Using VASP at the r2SCAN+rVV10 level, I obtained the maximum atomic spin moments of 19 crystals that contain lithium, as listed below. I took the crystal structures from earlier relaxations with PBEsol. Unlike the other columns, the mean atomic mass comes from the formula and not from any calculation.

```
crystal     structure  mean atomic mass (u)  max. spin moment of an atom (μB)
LiFeS2          P-3m1                 31.73                              1.18
LiFe6Ge4         R-3m                 57.50                              2.38
Li2CoSe2        P-4m2                 46.15                              2.45
Li2VSe2         P-4m2                 44.55                              2.58
Li2MnF6      P4_2/mnm                 20.31                              2.78
Li4TaCo3O8       R-3m                 32.09                              2.79
Li2FeO3        Cmc2_1                 19.62                              3.05
Li2FeP2Se6       P312                 55.05                              3.44
Li2FeP2S6        P312                 29.46                              3.47
CsLiMn3O6          C2                 36.42                              3.59
Li2FeO2         P-3m1                 20.34                              3.62
Li4ZnFeO4       P-3m1                 21.30                              3.62
NaLiMn3O6          C2                 26.43                              3.66
KLiMn3O6           C2                 27.90                              3.67
RbLiMn3O6          C2                 32.11                              3.68
K2LiMnF6        Fm-3m                 25.41                              3.74
Cs2LiMnF6       Fm-3m                 44.17                              3.76
Li2CrSe2        P-4m2                 44.76                              3.77
Li3Fe3TeO8       R-3m                 29.60                              3.84
```

Among these crystals, the maximum atomic spin moment of Li3Fe3TeO8 is largest, at 3.84 μB, while that of LiFeS2 is smallest, at 1.18 μB. No clear tendency links the mean atomic mass to the maximum atomic spin moment among these crystals. The maximum atomic spin moment is nearly the same for CsLiMn3O6 and Li2FeO2 (3.59 μB and 3.62 μB), yet their mean atomic masses differ clearly: 36.42 u and 20.34 u. I find no steady trend in the maximum atomic spin moment as one element is replaced by the next heavier one in its group: NaLiMn3O6 3.66 μB, KLiMn3O6 3.67 μB, RbLiMn3O6 3.68 μB, CsLiMn3O6 3.59 μB.

I cannot tell from these calculations whether every crystal here can actually be made. Some of them are known only on paper.